Table of Young's modulus, basal-plane phonon-limited resistivity at 300 K, electron–phonon coupling constant and elastic constant C11 for crystals of three elements

Unnamed-code calculations at the PBEsol level gave the Young's modulus, basal-plane phonon-limited resistivity at 300 K, electron–phonon coupling constant and elastic constant C11 of the 16 crystals of three elements listed here.

```
crystal            Young's modulus (GPa)  basal-plane phonon-limited resistivity at 300 K (μΩ cm)  electron–phonon coupling λ  C11 (GPa)
ZrHf3N4 (I4/mmm)                     411                                                    11.14                         0.7      611.4
HfNb5N6 (P-6m2)                      506                                                    20.30                         0.3      605.8
HfTi3C4 (P4/mmm)                     452                                                    18.94                         0.2      500.0
Zr2VC3 (P-3m1)                       436                                                    74.97                         0.7      482.3
TiCo6Mo (P-6m2)                      361                                                    14.73                         0.2      464.9
TaMoN (P3m1)                         275                                                    37.38                         1.3      411.6
Al3Rh2Ru (P4/mmm)                    310                                                     5.55                         0.1      376.5
Zr2RuN (P6_3/mmc)                    224                                                    37.56                         0.6      339.2
Al3Ru3W2 (P-6m2)                     197                                                    94.94                         1.0      335.8
W2SiGe (P-6m2)                       298                                                    20.53                         0.2      298.8
Ti2AlMo (P4/mmm)                     163                                                    22.70                         0.5      241.1
ZrCoGe2 (P4/nmm)                     215                                                    18.96                         0.3      239.9
AlCu2Pt (I-4m2)                      158                                                     8.29                         0.3      229.6
TiAl2Rh (P4/mmm)                     180                                                    21.00                         0.5      218.3
InCu6Sn (P-6m2)                      120                                                     7.19                         0.3      168.4
AlCu2Ag (P4mm)                       101                                                     5.48                         0.3      152.6
```

ZrHf3N4 has the highest elastic constant C11 in the table (611.4 GPa), and AlCu2Ag has the lowest (152.6 GPa). The Young's modulus tends to be higher where the elastic constant C11 is higher. Compare ZrHf3N4 and HfTi3C4: the elastic constant C11 is 611.4 GPa against 500.0 GPa, the Young's modulus 411 GPa against 452 GPa, so ZrHf3N4 combines a higher elastic constant C11 with a Young's modulus that is lower. Mean elastic constant C11: 572.4 GPa for the 3 crystals that contain hafnium, 304.5 GPa for the rest.